The maximum zone-centre phonon frequency without LO shift, minimum optical phonon frequency and mean nearest-neighbour distance of crystals of four elements

For 16 crystals of four elements we have calculated the maximum zone-centre phonon frequency without LO shift, minimum optical phonon frequency and mean nearest-neighbour distance with PET-OMat-S, using UPET, and the results are collected in the following table.

| crystal | max. phonon at Γ, no LO shift (cm⁻¹) | min. optical phonon at Γ (cm⁻¹) | mean nearest-neighbour distance (Å) |
|---|---|---|---|
| La2InNiSb4 (P-4m2) | 159.52 | -62.41 | 3.04 |
| Ge2Sn2TeSe3 (Pmmm) | 139.18 | -122.68 | 2.95 |
| MnGe4Te3Se2 (I4mm) | 180.44 | -97.08 | 2.74 |
| Li4CuAgAs2 (R3m) | 405.54 | 55.24 | 2.61 |
| CrNiPdPt (Cmmm) | 252.15 | 75.72 | 2.58 |
| In4Sb2PN (Pmm2) | 334.12 | 32.17 | 2.57 |
| MnCoRhGe (F-43m) | 244.53 | 188.48 | 2.57 |
| MnFe3Co2Pd2 (P4mm) | 269.54 | 77.40 | 2.54 |
| MgIn2Se2S2 (C2) | 311.20 | 68.24 | 2.53 |
| ZrCo6Pt4Si2 (P-6m2) | 317.28 | -84.84 | 2.52 |
| CaCoNiSi2 (I-4m2) | 359.65 | 186.60 | 2.45 |
| ZnCdHgS3 (Cm) | 294.37 | 36.36 | 2.44 |
| Zr3HfC2N2 (Pmm2) | 582.08 | 121.30 | 2.30 |
| Ta2W3CN4 (P-6m2) | 703.03 | 51.17 | 2.19 |
| TiNbMoN3 (Imm2) | 601.84 | -149.47 | 2.12 |
| NaLiH2S2 (Pccm) | 2597.17 | 34.07 | 1.79 |

Setting the mean nearest-neighbour distance beside the minimum optical phonon frequency, we see no recognizable trend in the values of this table. In the table of phonon frequencies, a negative entry should be read as an imaginary frequency, and an imaginary frequency tells us that the structure is not stable in this form.